We calculated maximum atomic spin moment, change in volume per atom and density of states near the Fermi level for 7 point defects in crystals that contain niobium with PBEsol, running the unnamed code. The values follow.

```
crystal    crystal structure                      defect  max. spin moment of an atom (μB)  change in volume (%)  DOS within 0.4 eV of the Fermi level (states/eV per atom)
Nb5C2N3                P-6m2                      20% Ti                               0.2                 −1.59                                                      0.484
NbVO4                   Imm2                     12.5% N                               1.1                 −1.65                                                      0.352
Ba2NbFeO6             P4/mmm  Sc-doped, cell of 30 atoms                               3.3                 −0.37                                                      0.266
Nb                       bcc  Gd-doped, cell of 32 atoms                               7.0                  1.24                                                      1.412
NbV3O8                  C2/m  Ta-doped, cell of 48 atoms                               1.0                  0.08                                                      0.514
Nb4VSe8             P6_3/mmc   S-doped, cell of 26 atoms                               1.5                 −0.40                                                      0.409
NbMnC                   Pnc2   P-doped, cell of 24 atoms                               1.9                  4.68                                                      0.693
```

- The largest change in volume per atom is that of P-doped NbMnC, at 4.68 %, and the smallest is that of NbVO4 with 12.5% N, at −1.65 %.
- Change in volume per atom and density of states near the Fermi level tend to rise together in this table.
- The tendency fails for Sc-doped Ba2NbFeO6 and Nb5C2N3 with 20% Ti: change in volume per atom −0.37 % against −1.59 %, density of states near the Fermi level 0.266 states/eV per atom against 0.484 states/eV per atom. The crystal with the larger change in volume per atom, Sc-doped Ba2NbFeO6, has the lower density of states near the Fermi level.